**Calculated estimated Vickers hardness, volume per atom and Debye temperature of crystals that contain tin**

Runs with SevenNet-0 in SevenNet give the estimated Vickers hardness, volume per atom and Debye temperature of 11 crystals that contain tin shown below.

| crystal | structure | estimated Vickers hardness (GPa) | volume per atom (Å³) | elastic Debye temperature (K) |
|---|---|---|---|---|
| Sn3N4 | P6_3/m | 4.29 | 17.402 | 291 |
| GeSn2N4 | Pm | 5.59 | 15.723 | 345 |
| Si3GeSn6 | Cm | 2.29 | 29.580 | 191 |
| Ge3Sn5 | P-43m | 1.75 | 31.776 | 157 |
| Si5Sn2C | Cmm2 | 4.61 | 20.465 | 339 |
| GeSn5N8 | Pm | 5.30 | 16.586 | 329 |
| Si2Ge2Sn | Cm | 3.07 | 24.344 | 249 |
| Si10GeSn | Cm | 5.77 | 21.530 | 424 |
| Si7SnC8 | P3m1 | 16.50 | 11.204 | 792 |
| GeSn | wurtzite | 1.81 | 30.010 | 162 |
| Si5Ge6Sn | Pmm2 | 3.84 | 22.899 | 289 |

Of all entries, Ge3Sn5 shows the lowest Debye temperature, 157 K, and Si7SnC8 the highest Debye temperature, 792 K. A higher estimated Vickers hardness mostly goes with a higher Debye temperature. Exceptions exist, among them GeSn5N8 and Si5Sn2C. The estimated Vickers hardness of GeSn5N8 is higher (5.30 GPa versus 4.61 GPa), while its Debye temperature is lower (329 K versus 339 K). Of the crystals listed, 8 contain germanium. Their mean Debye temperature is 268 K, that of the others 474 K.